Each row of the table is one of 7 crystals that contain antimony. The columns give the maximum atomic spin moment and density of states near the Fermi level. All entries were obtained with PBEsol in Quantum ESPRESSO 7.5. Each crystal structure was first relaxed with PBE. The present values were calculated afterwards.

```
crystal        structure  max. spin moment of an atom (μB)  DOS within 0.2 eV of the Fermi level (states/eV per atom)
FeSb2               Pnnm                              1.09                                                        0.9
MnAuSb      half-Heusler                              4.21                                                        0.5
LaFe2SbO6             R3                              3.26                                                        0.4
Mn2SbAsO6            R3m                              3.27                                                        0.1
CaFeCoSb2          I-4m2                              1.84                                                        1.0
MnCoSb2As2            Pm                              2.21                                                        0.5
BaCrSb2           I4/mmm                              3.22                                                        0.8
```

No crystal in the table exceeds the density of states near the Fermi level of CaFeCoSb2, which is 1.0 states/eV per atom. None falls below that of Mn2SbAsO6, which is 0.1 states/eV per atom. The density of states near the Fermi level and the maximum atomic spin moment tend to move in opposite directions. This holds for most entries. MnAuSb does not fit this pattern when set beside LaFe2SbO6. Its density of states near the Fermi level is higher, 0.5 states/eV per atom against 0.4 states/eV per atom. Its maximum atomic spin moment is larger, 4.21 μB against 3.26 μB.